# Computed density and volume per atom across crystals of space group I4mm

Here are 10 crystals of space group I4mm, with their density and volume per atom as calculated with r2SCAN using VASP. Of all the numbers in the table, only the mean atomic mass is fixed by the formula instead of calculated. Not every crystal listed here is guaranteed to be makeable. Calculations of this kind cannot settle that, and some exist only on paper.

```
crystal      density (g/cm³)  mean atomic mass (u)  volume per atom (Å³)
Cs2AgBiI5Br             4.97                   130                  43.4
SnPb4Te2S3              7.28                   130                  29.6
LaGa3Cu                 7.17                    82                  19.1
CuSnO2                  5.78                    54                  15.4
AlInO2                  4.81                    43                  15.0
CrW3O12                 6.02                    50                  13.7
MnAlRe                 11.62                    89                  12.8
V2MnGaCo4               8.13                    58                  11.8
Zr2Nb3C2N3              7.48                    53                  11.7
HfTiNbN3                9.31                    60                  10.7
```

Cs2AgBiI5Br tops the list for volume per atom with 43.4 Å³, while HfTiNbN3 comes last with 10.7 Å³. By and large, the higher the density, the smaller the volume per atom.

Not every pair fits. With a density of 7.28 g/cm³, SnPb4Te2S3 is ahead of AlInO2 at 4.81 g/cm³, but its volume per atom of 29.6 Å³ is larger than the 15.0 Å³ of AlInO2. The explanation is the mass of the atoms. On average, an atom of SnPb4Te2S3 weighs 130 u, compared with 43 u for AlInO2, and that more than makes up for the extra room each atom of SnPb4Te2S3 takes up.